The table brings together 15 films that contain lanthanum and their work function, surface energy and mean nearest-neighbour distance, every figure the result of a calculation with PBE, run in VASP.

| crystal | crystal structure | film | work function (eV) | surface energy (J/m²) | mean nearest-neighbour distance (Å) |
|---|---|---|---|---|---|
| LaC2(001) | I4/mmm | 13.1 Å | 3.95 | 0.79 | 1.7176 |
| LaNi2P2(100) | I4/mmm | 6.0 Å | 3.86 | 1.31 | 2.3747 |
| LaCo2SiGe(100) | I4mm | 8.0 Å | 4.03 | 1.42 | 2.3935 |
| LaCuSbO(100) | P4/nmm | 8.2 Å | 2.89 | 0.62 | 2.4066 |
| LaCo2Ge2(101) | I4/mmm | 11.4 Å | 4.39 | 1.37 | 2.4378 |
| LaNi2As2(100) | P4/nmm | 4.3 Å | 3.98 | 0.85 | 2.4589 |
| LaAl3Cu(100) | I4mm | 4.3 Å | 3.98 | 1.25 | 2.6222 |
| LaCu2Sn2(100) | P4/nmm | 6.8 Å | 3.95 | 0.93 | 2.7620 |
| LaGa2(10-11) | P6/mmm | 5.7 Å | 2.60 | 0.84 | 2.7933 |
| La2CdSi(010) | Amm2 | 4.5 Å | 2.83 | 0.84 | 2.8755 |
| LaP(001) | rock salt | 12.1 Å | 3.70 | 0.59 | 2.9519 |
| LaSe(001) | rock salt | 15.3 Å | 2.49 | 0.45 | 2.9980 |
| LaSb(001) | rock salt | 9.8 Å | 3.71 | 0.49 | 3.2252 |
| La3Sn(111) | Cu3Au type | 8.7 Å | 2.99 | 0.76 | 3.4167 |
| CaLa5(010) | C2/m | 5.6 Å | 2.82 | 0.79 | 3.5808 |

For surface energy, LaCo2SiGe(100) sits at the upper end of the table with 1.42 J/m² and LaSe(001) at the lower end with 0.45 J/m². Where the surface energy is higher, the work function is usually larger as well. The comparison of LaGa2(10-11) with LaSb(001) goes against the trend. With 0.84 J/m² to 0.49 J/m², LaGa2(10-11) has the higher surface energy, but with 2.60 eV to 3.71 eV, its work function is the smaller of the two. Another pair that goes against the trend is CaLa5(010) and LaP(001). Although CaLa5(010) has a higher surface energy (0.79 J/m², against 0.59 J/m² for LaP(001)), its work function is smaller: 2.82 eV as opposed to 3.70 eV. With a surface energy of 0.85 J/m², LaNi2As2(100) nearly matches La2CdSi(010) at 0.84 J/m², yet the two part company on work function, with 3.98 eV and 2.83 eV.